We calculated the density, minimum optical phonon frequency, bulk modulus and Young's modulus of 8 crystals that contain silicon at the MACE-MPA-0 level with MACE. The values are listed in the table below.

```
crystal	structure	density (g/cm³)	min. optical phonon at Γ (cm⁻¹)	bulk modulus (GPa)	Young's modulus (GPa)
Ti3WSi4	Pmmm	6.3	-35.75	172	149
SmHfSi	I4/mmm	8.5	66.24	75	101
SrHfRu2Si2	P4mm	7.2	68.72	88	106
PdRu3Si4	Amm2	8.0	69.02	168	193
Ti2CoWSi4	Pm	6.8	75.94	166	168
TiRuSi4	R-3m	4.7	111.44	108	105
ZrWSi4	F222	7.2	117.27	175	268
W2Si3Ge	Amm2	10.4	125.76	271	441
```

- The values of bulk modulus span the interval between 75 GPa, for SmHfSi, and 271 GPa, for W2Si3Ge.
- The Young's modulus and the bulk modulus are positively correlated in this set, in that a higher Young's modulus usually goes together with a higher bulk modulus.
- SrHfRu2Si2 and TiRuSi4 provide a counterexample. The Young's modulus of SrHfRu2Si2 is higher (106 GPa against 105 GPa), but the bulk modulus of SrHfRu2Si2 is lower (88 GPa against 108 GPa).

In the phonon frequencies tabulated below, a negative entry stands for an imaginary frequency. Such a mode means that the structure is unstable in this form.